Density, minimum direct gap and volume per atom of crystals that contain lead

The table below lists the density, minimum direct gap and volume per atom of 9 crystals that contain lead, as calculated with r2SCAN in VASP 6.6.1. The column for mean atomic mass follows from the formula of each crystal and does not depend on the calculations.

| crystal | structure | mean atomic mass (u) | density (g/cm³) | minimum direct gap (eV) | volume per atom (Å³) |
|---|---|---|---|---|---|
| HfPbO3 | I4/mcm | 87 | 10.4 | 2.79 | 13.8 |
| Hf2SnPbO6 | P4/mmm | 78 | 9.3 | 2.46 | 13.8 |
| ZnSn2Pb3Se6 | P4mm | 117 | 7.0 | 0.39 | 27.5 |
| PbClF | P6_3/mmc | 87 | 6.9 | 3.95 | 21.1 |
| SiPbO4 | I-4m2 | 50 | 6.8 | 1.22 | 12.1 |
| ZrTiSnPbO6 | Imm2 | 56 | 6.8 | 2.51 | 13.6 |
| GaPbBO4 | Pnma | 50 | 6.8 | 3.73 | 12.3 |
| PbTe | P6_3/mmc | 167 | 6.5 | 1.40 | 43.1 |
| MgPbSeS | Pmm2 | 86 | 4.7 | 2.12 | 30.4 |

The extremes of the volume per atom in this set are PbTe, at 43.1 Å³, and SiPbO4, at 12.1 Å³, the former being the largest and the latter the smallest. A larger volume per atom is usually accompanied by a higher mean atomic mass in this table. Not every pair follows the trend. MgPbSeS, whose volume per atom is larger than that of HfPbO3 (30.4 Å³ versus 13.8 Å³), has a mean atomic mass of 86 u, which is lower than the 87 u found for HfPbO3. Those 5 crystals in the table that contain oxygen average 13.1 Å³ in volume per atom, while the others average 30.5 Å³.